Effective electron mass, effective hole mass and band gap: results for crystals that contain tellurium

This table covers 9 crystals that contain tellurium. Listed are effective electron mass, effective hole mass and band gap, calculated at the r2SCAN+rVV10 level with VASP. Structural relaxation was done separately, with PBEsol, before these runs.

```json
[
  {"crystal": "TiTeO4", "structure": "Cmmm", "electron mass (mₑ)": 0.428, "hole mass (mₑ)": 1.7, "band gap (eV)": 0.923},
  {"crystal": "KInTe2", "structure": "I4/mcm", "electron mass (mₑ)": 0.273, "hole mass (mₑ)": 0.6, "band gap (eV)": 1.269},
  {"crystal": "LiSbTe2", "structure": "P-3m1", "electron mass (mₑ)": 0.152, "hole mass (mₑ)": 0.3, "band gap (eV)": 0.835},
  {"crystal": "SnTeO4", "structure": "Cmmm", "electron mass (mₑ)": 0.428, "hole mass (mₑ)": 0.6, "band gap (eV)": 0.780},
  {"crystal": "SiTeO4", "structure": "Cmmm", "electron mass (mₑ)": 0.948, "hole mass (mₑ)": 0.5, "band gap (eV)": 0.365},
  {"crystal": "Ge3TeSeS", "structure": "Cm", "electron mass (mₑ)": 0.149, "hole mass (mₑ)": 0.1, "band gap (eV)": 0.412},
  {"crystal": "AlAgTe2", "structure": "I-42d", "electron mass (mₑ)": 0.135, "hole mass (mₑ)": 0.3, "band gap (eV)": 1.664},
  {"crystal": "RbInTe2", "structure": "I4/mcm", "electron mass (mₑ)": 0.292, "hole mass (mₑ)": 0.7, "band gap (eV)": 1.387},
  {"crystal": "Mn2TeS", "structure": "Cm", "electron mass (mₑ)": 1.282, "hole mass (mₑ)": 0.9, "band gap (eV)": 0.521}
]
```

Effective hole mass and effective electron mass tend to rise together: where effective hole mass is larger, effective electron mass is usually larger. RbInTe2 and SiTeO4 do not fit this pattern. Effective hole mass is larger for RbInTe2 (0.7 mₑ against 0.5 mₑ), while its effective electron mass is smaller (0.292 mₑ against 0.948 mₑ). The largest effective hole mass in the table belongs to TiTeO4 at 1.7 mₑ, the smallest to Ge3TeSeS at 0.1 mₑ. Mean effective hole mass is 0.9 mₑ for the 3 crystals that contain oxygen and 0.5 mₑ for the rest.